Minimum direct gaps computed for crystals of space group P4/mmm

For 13 crystals of space group P4/mmm we compute the minimum direct gaps with HSE06, using the unnamed plane-wave code, and collect the results in the table below. The crystal structures used here come from an earlier relaxation with PBE. The calculations do not produce the mean atomic mass. We obtain it from the formula.

| crystal | minimum direct gap (eV) | mean atomic mass (u) |
|---|---|---|
| Ca2TiSnO6 | 3.99 | 34.3 |
| Ba2ZrSnO6 | 3.95 | 58.1 |
| KScHf2O6 | 3.53 | 53.7 |
| ZrSnPb2O6 | 3.52 | 72.0 |
| BaZrAl2O6 | 3.49 | 37.9 |
| ZrHfPb2O6 | 3.49 | 78.0 |
| KScSn2O6 | 3.47 | 41.7 |
| CaTi2PbO6 | 3.45 | 43.9 |
| KScZr2O6 | 3.44 | 36.2 |
| La2YAlO6 | 3.30 | 49.0 |
| Ca2GaSbO6 | 3.29 | 36.8 |
| Ba2TaGaO6 | 3.12 | 62.1 |
| RbGeIBr2 | 0.79 | 89.0 |

For the minimum direct gap, Ca2TiSnO6 marks the upper end of the table at 3.99 eV, and RbGeIBr2 marks the lower end at 0.79 eV. The minimum direct gap does not follow the mean atomic mass in any evident way here.